### The bulk modulus, elastic constant C44, elastic constant C13 and volume per atom of crystals of space group P4/mmm that contain oxygen from calculation

For 19 crystals of space group P4/mmm that contain oxygen I computed the bulk modulus, elastic constant C44, elastic constant C13 and volume per atom with PET-OMat-S. The calculations were carried out in UPET 0.3.1, and the table summarizes the results.

```
crystal	bulk modulus (GPa)	C44 (GPa)	C13 (GPa)	volume per atom (Å³)
BaHfAl2O6	187	131.59	109	10.7
La2NiSiO6	175	76.75	113	11.3
La3ScAl2O9	177	19.84	105	11.9
Sr2TiMnO6	146	104.99	81	12.0
Ca3FeCu2O6	111	31.00	41	12.3
LaEuTi2O6	175	71.48	103	12.3
Ru2SnPbO6	160	47.84	128	12.6
Sr2HfMnO6	143	84.41	65	13.1
Sr2NbVO6	151	78.12	79	13.1
Sr2ZrCrO6	153	81.07	77	13.2
CrMoO6	115	57.54	11	13.4
ReWO6	226	83.94	38	14.0
PrAlSO2	140	59.62	53	14.1
WTeO6	182	76.54	-2	14.2
Sr2CrAuO4	98	22.93	30	15.1
CdSnO2	110	36.88	85	15.1
PrMnSO2	120	29.54	50	15.1
Ba2Ca2HgPd3O8	85	9.13	36	16.6
WSeO2	150	46.99	20	18.7
```

The volume per atom and the elastic constant C13 broadly run against each other in this table. A larger volume per atom usually comes with a lower elastic constant C13. I find a departure from this tendency in CdSnO2 and Ca3FeCu2O6. The volume per atom is 15.1 Å³ for CdSnO2 and 12.3 Å³ for Ca3FeCu2O6, so it is larger for CdSnO2, yet the elastic constant C13 of CdSnO2, 85 GPa, is higher than the 41 GPa of Ca3FeCu2O6.